**Calculated values of elastic constant C11, bulk modulus and density for crystals of space group P4/mmm**

For 17 crystals of space group P4/mmm, the elastic constant C11, bulk modulus and density were calculated with MACE-MPA-0 using MACE. The results are given in the table below.

```
crystal    C11 (GPa)  bulk modulus (GPa)  density (g/cm³)
Mg2ZrTiO6        263              178.41              3.7
BaCaMg2O4        197               87.71              4.1
La2Al8Mo         129               66.38              4.3
Ba2ZrSnS6        111               55.66              4.3
ZrTiN2           417              254.22              6.2
TiAl2PbO6        274              169.02              6.5
Zn2Cd2SO3        189               99.70              6.5
Al2CoMo          255              171.68              6.5
Ba2GeSnO6        234              135.96              6.8
Ba2MoPbO6        186               96.07              7.0
V5Mo3            391              237.71              7.9
MnZn4Ni3         206              131.01              8.2
MnNi6Pd          262              183.89              9.1
InNi2Cu          199              138.52              9.2
Al2CoPt          299              195.29              9.7
TaCo2Rh          411              266.33             12.7
AlGaIr2          325              254.79             14.4
```

When the crystals were compared pairwise, the one with the higher bulk modulus usually also had the higher elastic constant C11. For MnNi6Pd and TiAl2PbO6, the relation was reversed: MnNi6Pd had the higher bulk modulus (183.89 GPa, compared with 169.02 GPa), yet its elastic constant C11 (262 GPa) was lower than that of TiAl2PbO6 (274 GPa).